### The mean nearest-neighbour distance, longitudinal speed of sound and transverse speed of sound of crystals of space group F-43m

We calculated the mean nearest-neighbour distance, longitudinal speed of sound and transverse speed of sound of 11 crystals of space group F-43m with MACE-MPA-0, using MACE, and collect the results here.

```
crystal	mean nearest-neighbour distance (Å)	longitudinal speed of sound (km/s)	transverse speed of sound (km/s)
MgAl4CuO8	1.938	8.66	4.678
Mg4SiPbO8	1.913	6.98	3.825
AlCo4SiO8	1.829	7.04	3.314
Hf5GeN8	2.051	5.75	3.078
AlCoCuRh	2.542	5.65	2.841
Cr4AlAuS8	2.349	5.47	2.716
ZnCuRh4O8	2.040	5.55	2.432
Li2InCu	2.749	3.98	2.326
LiMgPtSn	2.810	3.92	2.017
MgZnAl4Te8	2.759	3.76	1.859
CaGa5	2.942	3.09	1.189
```

- The mean nearest-neighbour distance is largest for CaGa5, with 2.942 Å, and smallest for AlCo4SiO8, with 1.829 Å.
- The longitudinal speed of sound and the mean nearest-neighbour distance tend to move in opposite directions, so a higher longitudinal speed of sound usually comes with a smaller mean nearest-neighbour distance.
- Compare MgAl4CuO8 and Mg4SiPbO8. The longitudinal speed of sound is higher for MgAl4CuO8 (8.66 km/s against 6.98 km/s), but the mean nearest-neighbour distance of MgAl4CuO8 is larger (1.938 Å against 1.913 Å), contrary to the trend.
- With almost equal longitudinal speed of sound (5.75 km/s for Hf5GeN8, 5.65 km/s for AlCoCuRh), these two still differ clearly in mean nearest-neighbour distance: 2.051 Å against 2.542 Å.